## Results for crystals that contain magnesium: mean nearest-neighbour distance and band gap

The table lists the mean nearest-neighbour distance and band gap of 7 crystals that contain magnesium. All values were calculated with rSCAN in VASP.

| crystal | structure | mean nearest-neighbour distance (Å) | band gap (eV) |
|---|---|---|---|
| MgScInC2 | P-4m2 | 2.2894 | 1.04 |
| MgSe2 | P6_3/mmc | 2.4954 | 0.18 |
| MgTl2C2 | P-3m1 | 2.3633 | 0.00 |
| BaCaMg4Bi4 | P2/m | 3.0262 | 0.84 |
| MgZnW2O8 | P2 | 1.8728 | 3.42 |
| MgZnMo2O8 | P2 | 1.8499 | 2.74 |
| MgBe2P2 | P-3m1 | 2.2950 | 1.02 |

- Sorted by mean nearest-neighbour distance, the table starts with MgZnMo2O8 at 1.8499 Å. It ends with BaCaMg4Bi4 at 3.0262 Å.
- The table shows a tendency. A larger band gap usually comes with a smaller mean nearest-neighbour distance.
- An exception appears with BaCaMg4Bi4 and MgTl2C2. With 0.84 eV, BaCaMg4Bi4 has the larger band gap, while MgTl2C2 has 0.00 eV. The mean nearest-neighbour distance of BaCaMg4Bi4, 3.0262 Å, is larger than the 2.3633 Å of MgTl2C2.